## A comparison of density and formation energy for crystals of three elements

The 8 crystals of three elements in the table below are compared by their density and formation energy, which were computed with the unnamed code at the r2SCAN level.

```
crystal,structure,density (g/cm³),formation energy (eV/atom)
Mg3Zn2O5,C2/m,4.977,-2.398
Ca3GeSe4,Pmmm,4.161,-1.743
SbAsO4,Pnna,5.700,-1.346
La3Pt3As4,I-43d,9.563,-1.166
Ti2IrSi2,P4/mbm,7.843,-0.968
Y2Ni2Ge,Immm,6.735,-0.636
HfMoSi,Ima2,10.279,-0.564
ZrTaCu2,P-6m2,10.255,0.283
```

Of all the crystals in the table, HfMoSi has the highest density at 10.279 g/cm³, while Ca3GeSe4 has the lowest density at 4.161 g/cm³. The density and the formation energy appear to be linked, since a higher density generally comes with a higher formation energy in this set. When La3Pt3As4 and Y2Ni2Ge are compared, the tendency is reversed: La3Pt3As4 has the higher density, 9.563 g/cm³ against 6.735 g/cm³, yet its formation energy is lower, -1.166 eV/atom against -0.636 eV/atom.